Below are lattice parameter a and Fermi velocity of 10 crystals with the rock-salt structure, all computed with PBEsol using GPAW 26.7.0.

| crystal | a (Å) | mean Fermi velocity (×10⁵ m/s) |
|---|---|---|
| RbO | 5.588 | 1.445 |
| NaS | 5.592 | 2.117 |
| YZn | 5.821 | 3.468 |
| HfSi | 5.308 | 4.408 |
| AlP | 5.040 | 6.570 |
| AlAs | 5.255 | 7.442 |
| NiSi | 4.690 | 8.088 |
| AlSb | 5.690 | 8.841 |
| AgBi | 5.835 | 11.690 |
| CuBi | 5.523 | 12.025 |

Across these crystals, the Fermi velocity says little about the lattice parameter a.